**Table of surface energy and mean nearest-neighbour distance: films with (11-20) faces**

This table collects 10 films with (11-20) faces. Their surface energy and mean nearest-neighbour distance were calculated with UPET at the PET-MAD-S 1.6 level.

| crystal | crystal structure | film | surface energy (J/m²) | mean nearest-neighbour distance (Å) |
|---|---|---|---|---|
| TaNbC2(11-20) | R-3m | 9.4 Å | 3.434 | 2.1499 |
| InAg(11-20) | WC type | 11.1 Å | 0.511 | 2.8478 |
| CaAlAs(11-20) | P3m1 | 4.0 Å | 0.832 | 2.6221 |
| GaAlN2(11-20) | P3m1 | 4.7 Å | 2.249 | 1.8357 |
| ZnSnTeC(11-20) | R3m | 7.6 Å | 0.615 | 2.1756 |
| NbVN2(11-20) | P-6m2 | 7.2 Å | 3.207 | 2.0316 |
| MgZn2Te3(11-20) | P3m1 | 8.7 Å | 0.342 | 2.6289 |
| Zn3SeS2(11-20) | P3m1 | 3.9 Å | 0.405 | 2.2707 |
| CoSi2(11-20) | CdI2 type | 4.2 Å | 1.423 | 2.2614 |
| KSbO3(11-20) | R-3 | 10.8 Å | 0.765 | 2.0936 |

Crystals with a higher surface energy tend to have a smaller mean nearest-neighbour distance, though not in every case. One exception is TaNbC2(11-20). Its surface energy is higher than that of GaAlN2(11-20) (3.434 J/m² against 2.249 J/m²), yet its mean nearest-neighbour distance is larger (2.1499 Å against 1.8357 Å). CaAlAs(11-20) and ZnSnTeC(11-20) form another exception. The surface energy of CaAlAs(11-20) is 0.832 J/m² and that of ZnSnTeC(11-20) is 0.615 J/m², so CaAlAs(11-20) has the higher surface energy of the two. Its mean nearest-neighbour distance, however, is larger: 2.6221 Å for CaAlAs(11-20) against 2.1756 Å for ZnSnTeC(11-20).